### Crystals of two elements: electron mean free path at 300 K and minimum optical phonon frequency

For 10 crystals of two elements, the electron mean free path at 300 K and minimum optical phonon frequency were calculated with r2SCAN. The calculations were run in the unnamed code, and the results are collected in the table below.

| crystal | electron mean free path at 300 K (nm) | min. optical phonon at Γ (cm⁻¹) |
|---|---|---|
| Cu2Ir (CdI2 type) | 10 | 91 |
| Cu2Rh (CdI2 type) | 9 | 99 |
| Ag3Pd (I4/mmm) | 63 | 117 |
| LaCu2 (P6/mmm) | 6 | 118 |
| BaSi2 (CdI2 type) | 9 | 139 |
| HfMo2 (cubic Laves) | 11 | 143 |
| W2Mo (I4/mmm) | 16 | 149 |
| TaB (Cmcm) | 18 | 167 |
| NiMo3 (Cu3Au type) | 5 | 186 |
| NiCu (P4/mmm) | 19 | 197 |

In this table, the electron mean free path at 300 K and the minimum optical phonon frequency show no clear relation. The minimum optical phonon frequency ranges from 91 cm⁻¹ for Cu2Ir to 197 cm⁻¹ for NiCu.